Table of formation energy, density and mean nearest-neighbour distance for crystals that contain nitrogen

Calculated values of the formation energy, density and mean nearest-neighbour distance follow for 11 crystals that contain nitrogen. The method is PBE, and the program is VASP. The mean atomic mass comes from the formula alone, not from the calculations.

```json
[
  {"crystal": "Y4AlN5", "structure": "C2/m", "formation energy (eV/atom)": -1.4575, "density (g/cm³)": 5.5, "mean atomic mass (u)": 45.26, "mean nearest-neighbour distance (Å)": 2.333},
  {"crystal": "Zr3NbN4", "structure": "I4/mmm", "formation energy (eV/atom)": -1.5630, "density (g/cm³)": 7.4, "mean atomic mass (u)": 52.83, "mean nearest-neighbour distance (Å)": 2.268},
  {"crystal": "ZrHfNbN3", "structure": "P3m1", "formation energy (eV/atom)": -1.5172, "density (g/cm³)": 9.7, "mean atomic mass (u)": 67.44, "mean nearest-neighbour distance (Å)": 2.238},
  {"crystal": "Hf2MoCN2", "structure": "Imm2", "formation energy (eV/atom)": -1.1030, "density (g/cm³)": 11.9, "mean atomic mass (u)": 82.16, "mean nearest-neighbour distance (Å)": 2.205},
  {"crystal": "Zr3Ti3MoN7", "structure": "Cm", "formation energy (eV/atom)": -1.4832, "density (g/cm³)": 6.7, "mean atomic mass (u)": 43.66, "mean nearest-neighbour distance (Å)": 2.154},
  {"crystal": "InAlN2", "structure": "C2/m", "formation energy (eV/atom)": -0.2458, "density (g/cm³)": 6.4, "mean atomic mass (u)": 42.45, "mean nearest-neighbour distance (Å)": 2.102},
  {"crystal": "Al5P3N2", "structure": "R3m", "formation energy (eV/atom)": -0.6127, "density (g/cm³)": 2.6, "mean atomic mass (u)": 25.58, "mean nearest-neighbour distance (Å)": 2.101},
  {"crystal": "YSc2Al2GaN6", "structure": "C2", "formation energy (eV/atom)": -1.1728, "density (g/cm³)": 4.9, "mean atomic mass (u)": 32.21, "mean nearest-neighbour distance (Å)": 2.099},
  {"crystal": "TiTa5C2N4", "structure": "Cm", "formation energy (eV/atom)": -0.9024, "density (g/cm³)": 12.2, "mean atomic mass (u)": 86.06, "mean nearest-neighbour distance (Å)": 2.088},
  {"crystal": "HfSi3Pb2N8", "structure": "Pm", "formation energy (eV/atom)": -0.2741, "density (g/cm³)": 6.8, "mean atomic mass (u)": 56.37, "mean nearest-neighbour distance (Å)": 1.854},
  {"crystal": "Ga3As3N8", "structure": "Pm", "formation energy (eV/atom)": 0.3255, "density (g/cm³)": 5.0, "mean atomic mass (u)": 39.00, "mean nearest-neighbour distance (Å)": 1.844}
]
```

In the table, TiTa5C2N4 has the highest density, at 12.2 g/cm³, and Al5P3N2 has the lowest density, at 2.6 g/cm³. A higher mean atomic mass generally goes with a higher density.

Compare Y4AlN5 with Zr3Ti3MoN7: the mean atomic mass is 45.26 u and 43.66 u, so Y4AlN5 has the higher mean atomic mass. The density of Y4AlN5 (5.5 g/cm³) is nevertheless lower than that of Zr3Ti3MoN7 (6.7 g/cm³). Density equals mean atomic mass over volume per atom. For Y4AlN5 the mean atomic mass is larger than for Zr3Ti3MoN7, but the volume per atom is also larger, 13.64 Å³ against 10.83 Å³, and by a greater factor. Hence Y4AlN5 is the less dense crystal.

PBE tends to overestimate volumes slightly and therefore to underestimate densities slightly. Whether every crystal listed here can be made is not determined by these calculations, and some are known only as calculated structures.